### Results for crystals that contain aluminium: minimum direct gap, effective hole mass and effective electron mass

The table below lists the minimum direct gap, effective hole mass and effective electron mass I have calculated so far for 8 crystals that contain aluminium, using revPBE in GPAW. I did not relax the structures in this step. They come from an earlier relaxation with PBEsol.

| crystal | structure | minimum direct gap (eV) | hole mass (mₑ) | electron mass (mₑ) |
|---|---|---|---|---|
| AlPO4 | I-4 | 5.998 | 3.98 | 0.6 |
| Al2InN3 | Cc | 2.101 | 0.73 | 0.2 |
| Sc2AlBiO6 | R3 | 2.613 | 2.94 | 0.9 |
| AlBiO3 | R3m | 2.966 | 1.41 | 0.3 |
| Al2GaInO6 | Cm | 3.140 | 3.58 | 0.3 |
| LuYAl2O6 | P-3m1 | 4.084 | 1.33 | 0.4 |
| AlGa2SbP2 | Imm2 | 0.859 | 0.20 | 0.2 |
| AlGaInP3 | P3m1 | 1.264 | 0.27 | 0.1 |

- Among these results, AlGa2SbP2 has the smallest minimum direct gap (0.859 eV) and AlPO4 the largest minimum direct gap (5.998 eV).
- As far as I can see, the minimum direct gap tends to follow the effective hole mass: where the effective hole mass is larger, the minimum direct gap is usually larger too.
- The trend fails for Sc2AlBiO6 and LuYAl2O6. Sc2AlBiO6 leads in effective hole mass, 2.94 mₑ to 1.33 mₑ, and yet its minimum direct gap of 2.613 eV is smaller than the 4.084 eV of LuYAl2O6.
- The mean minimum direct gap differs between the two groups, at 3.760 eV for the 5 crystals that contain oxygen and 1.408 eV for all others.